Calculated shear modulus, minimum optical phonon frequency and bulk modulus in crystals of space group P2/m

This table covers 11 crystals of space group P2/m. For each crystal it gives shear modulus, minimum optical phonon frequency and bulk modulus, as calculated with PET-OMat-S in UPET 0.3.1.

```
crystal       shear modulus (GPa)  min. optical phonon at Γ (cm⁻¹)  bulk modulus (GPa)
Mg5Hg                        15.4                            23.84               36.59
TiTaAg2                      34.2                            42.76              124.23
Cu2Au3Pd2Si3                 35.0                            43.07              128.01
TiTa2VSi4                    45.8                           −34.55              140.33
Cr3CoAs4                     46.3                           −99.77               94.60
TiTaPt2Si4                   72.5                            70.29              159.29
Gd2Fe3Ru3Si4                 78.7                           −31.78              148.34
ZrNb7N8                      97.4                          −171.28              276.54
ReMoO6                      100.0                          −179.38              149.60
WMoSO9                      118.7                          −707.56              154.49
HfWMo2N4                    191.9                          −126.59              316.87
```

At 70.29 cm⁻¹, TiTaPt2Si4 has the highest minimum optical phonon frequency in the table. At the other end stands WMoSO9, with −707.56 cm⁻¹. Where the shear modulus is higher, the minimum optical phonon frequency is usually lower.

The tendency fails for TiTaPt2Si4 and Mg5Hg. The shear modulus is 72.5 GPa for TiTaPt2Si4 and 15.4 GPa for Mg5Hg. The minimum optical phonon frequency is 70.29 cm⁻¹ for TiTaPt2Si4 and 23.84 cm⁻¹ for Mg5Hg, so that of TiTaPt2Si4 is higher. The comparison of Gd2Fe3Ru3Si4 with Cr3CoAs4 gives one more exception. The shear modulus is 78.7 GPa for Gd2Fe3Ru3Si4 and 46.3 GPa for Cr3CoAs4, so Gd2Fe3Ru3Si4 has the higher value. The minimum optical phonon frequency is −31.78 cm⁻¹ for Gd2Fe3Ru3Si4 and −99.77 cm⁻¹ for Cr3CoAs4, which makes it higher for Gd2Fe3Ru3Si4. In the table, 3 crystals contain molybdenum. Their mean minimum optical phonon frequency is −337.84 cm⁻¹, against −19.68 cm⁻¹ for the rest.

In this table, a phonon frequency below zero is an imaginary frequency. The structure in this form is then not stable.